In the table that follows, 7 point defects in crystals that contain tellurium are listed together with their change in volume per atom and distance to the site's neighbours, as calculated with PBEsol in the unnamed code.

<table>
<tr><th>crystal</th><th>crystal structure</th><th>defect</th><th>change in volume (%)</th><th>mean distance to neighbours (Å)</th></tr>
<tr><td>BaTe</td><td>rock salt</td><td>S-doped, cell of 32 atoms</td><td>-1.5</td><td>3.3119</td></tr>
<tr><td>MnTe</td><td>NiAs type</td><td>Li-doped, cell of 36 atoms</td><td>0.4</td><td>2.8796</td></tr>
<tr><td>Hg4TeS3</td><td>P-43m</td><td>Cl-doped, cell of 32 atoms</td><td>-0.3</td><td>2.8373</td></tr>
<tr><td>MgZnCdTe3</td><td>P3m1</td><td>Bi-doped, cell of 36 atoms</td><td>0.2</td><td>2.8116</td></tr>
<tr><td>HgTe</td><td>P3_221</td><td>16.7% Sb, +2.25% biaxial strain in the (0001) plane</td><td>-1.0</td><td>2.7320</td></tr>
<tr><td>Zn4Hg3Te5Se2</td><td>R3m</td><td>Ga-doped, cell of 42 atoms</td><td>1.0</td><td>2.6879</td></tr>
<tr><td>ScTe</td><td>NiAs type</td><td>12.5% S, +1% biaxial strain in the (0001) plane</td><td>-2.8</td><td>2.6329</td></tr>
</table>

Of all entries, the distance to the site's neighbours of S-doped BaTe is the largest, with 3.3119 Å. The distance to the site's neighbours of ScTe with 12.5% S is the smallest, with 2.6329 Å. For these crystals, knowledge of the distance to the site's neighbours gives no clear indication of the change in volume per atom.